This section collects formation energy and volume per atom for 8 crystals of space group Pmm2. The values are results of PBEsol calculations carried out with VASP. The mean atomic mass requires no calculation of the crystal. It is obtained from the formula alone.

```
crystal     formation energy (eV/atom)  mean atomic mass (u)  volume per atom (Å³)
In3Bi2Sb                        -0.008                 147.4                 28.73
Pb11Bi                          -0.018                 207.3                 29.79
FeCoNi6                         -0.029                  58.4                 10.49
Ni2CuSn                         -0.157                  74.9                 12.81
Ta3Nb3Ga2                       -0.157                 120.1                 16.83
TaNb5C6                         -0.219                  59.8                 11.33
ZrTi3Si4                        -0.597                  43.4                 15.23
Al4Co2RhRu                      -0.751                  53.7                 12.26
```

Among these crystals, In3Bi2Sb has the highest formation energy (-0.008 eV/atom), while Al4Co2RhRu has the lowest (-0.751 eV/atom). There is a general tendency for the mean atomic mass to be higher in crystals whose formation energy is higher. An exception is found in FeCoNi6 and Ni2CuSn. The formation energy is -0.029 eV/atom for FeCoNi6 and -0.157 eV/atom for Ni2CuSn, so FeCoNi6 has the higher formation energy, while its mean atomic mass, 58.4 u, is lower than that of Ni2CuSn, 74.9 u.